**Calculated distance to the site's neighbours and change in volume per atom for point defects in crystals that contain potassium**

This table holds distance to the site's neighbours and change in volume per atom for 13 point defects in crystals that contain potassium. The values come from PET-OMat-S calculations run in UPET 0.3.1.

| crystal | crystal structure | defect | mean distance to neighbours (Å) | change in volume (%) |
|---|---|---|---|---|
| KLaRuO4 | I4mm | 12.5% N, +3% biaxial strain in the (001) plane | 1.879 | 0.1 |
| KAlSiO4 | P6_3 | Sb-doped, cell of 42 atoms | 1.967 | 3.2 |
| KB6 | Pm-3m | Se-doped, cell of 28 atoms | 2.061 | 5.9 |
| KAgGeF6 | F-43m | In-doped, cell of 36 atoms | 2.097 | 2.1 |
| K2GeAs2 | Ibam | Sn-doped, cell of 30 atoms | 2.706 | 1.9 |
| KSnAs | P6_3mc | Bi-doped, cell of 24 atoms | 2.822 | 1.6 |
| K2MoO4 | C2/m | Rb-doped, cell of 28 atoms | 2.947 | 1.5 |
| KNaSe | half-Heusler | 12.5% Sr | 3.038 | 0.3 |
| KCdSb | P4/nmm | Te-doped, cell of 24 atoms | 3.198 | 1.7 |
| K2LiAgS2 | P-4m2 | Ba-doped, cell of 24 atoms | 3.288 | 1.9 |
| KBr | R-3m | 25% Ba, −2.4% biaxial strain in the (111) plane | 3.365 | 3.4 |
| KMnP | P4/nmm | 25% Rb, −1.5% biaxial strain in the (001) plane | 3.387 | 2.4 |
| KBi2 | I4_1/amd | Zr-doped, +3.6% biaxial strain in the (001) plane, cell of 24 atoms | 3.948 | -1.8 |

For these crystals, the change in volume per atom and the distance to the site's neighbours show no evident connection. The change in volume per atom ranges from -1.8 % for Zr-doped KBi2 up to 5.9 % for Se-doped KB6.